## Crystals of space group Fm-3m: band gap, mean nearest-neighbour distance and effective electron mass

Here we compare 9 crystals of space group Fm-3m. We calculate their band gap, mean nearest-neighbour distance and effective electron mass with PBEsol, using SIESTA.

| crystal | band gap (eV) | mean nearest-neighbour distance (Å) | electron mass (mₑ) |
|---|---|---|---|
| Rb2NiF6 | 1.61 | 2.0558 | 3.759 |
| CaMoPb2O6 | 1.62 | 2.1418 | 0.668 |
| Na2InAgF6 | 0.90 | 2.3124 | 0.467 |
| K2InAgF6 | 1.38 | 2.3227 | 0.475 |
| Rb2InAgF6 | 1.52 | 2.3335 | 0.444 |
| Cs2InAgF6 | 1.82 | 2.3514 | 0.414 |
| Tl2SnCl6 | 1.90 | 2.6927 | 0.385 |
| Cs2AgBiCl6 | 1.63 | 2.8815 | 0.369 |
| Cs2KYCl6 | 5.09 | 2.8904 | 1.206 |

Cs2KYCl6 has the largest mean nearest-neighbour distance in the table, 2.8904 Å, and Rb2NiF6 has the smallest mean nearest-neighbour distance, 2.0558 Å. The mean nearest-neighbour distance and the band gap mostly go up together in this table. Na2InAgF6 and Rb2NiF6 break the tendency. The mean nearest-neighbour distance is larger for Na2InAgF6 (2.3124 Å, against 2.0558 Å), while the band gap is smaller for Na2InAgF6 (0.90 eV, against 1.61 eV). Another exception appears when we compare K2InAgF6 with CaMoPb2O6. Although K2InAgF6 shows the larger mean nearest-neighbour distance (2.3227 Å against 2.1418 Å for CaMoPb2O6), its band gap is smaller, with 1.38 eV against 1.62 eV. Whether all of these crystals can be made remains open, since calculations of this kind do not settle it. Some exist only on paper.